We calculated the formation energy, elastic constant C44 and Debye temperature of 14 crystals of space group I-4m2 that contain sulfur with MACE-MPA-0, running the calculations in MACE 0.3.16. The table gathers the results.

```
crystal,formation energy (eV/atom),C44 (GPa),elastic Debye temperature (K)
Ga2CuPS2,-0.52,41.22,337.09
Zn3Se2S,-0.75,39.48,286.09
Zn4HgS5,-0.67,39.36,283.93
MgZn4S5,-0.93,39.17,337.36
Zn4CdS5,-0.77,38.62,307.18
Zn3Te2S,-0.55,28.98,228.54
Mg3Se2S,-1.31,26.56,287.89
MgHg4S5,-0.39,24.62,178.48
CdHg4S5,-0.24,23.85,168.16
Cd5TeSe2S2,-0.60,21.20,178.12
Hg3Te2S,-0.15,20.59,146.30
Cd3Se2S,-0.64,20.19,175.91
Mg3Te2S,-1.04,19.11,227.50
Cd3Te2S,-0.52,18.66,165.50
```

For elastic constant C44, the table runs from 18.66 GPa for Cd3Te2S up to 41.22 GPa for Ga2CuPS2. There is a tendency here, though not a strict law. A higher Debye temperature generally goes with a higher elastic constant C44. Mg3Te2S and CdHg4S5 run against this tendency. Mg3Te2S has the higher Debye temperature of the two (227.50 K and 168.16 K), while its elastic constant C44 is lower (19.11 GPa and 23.85 GPa). Group the crystals by whether they contain zinc. The 5 that do have a mean elastic constant C44 of 37.12 GPa, the others one of 24.00 GPa. Going down a group for one element does not always move the elastic constant C44 one way, as Zn3Te2S 28.98 GPa, Cd3Te2S 18.66 GPa, Hg3Te2S 20.59 GPa shows.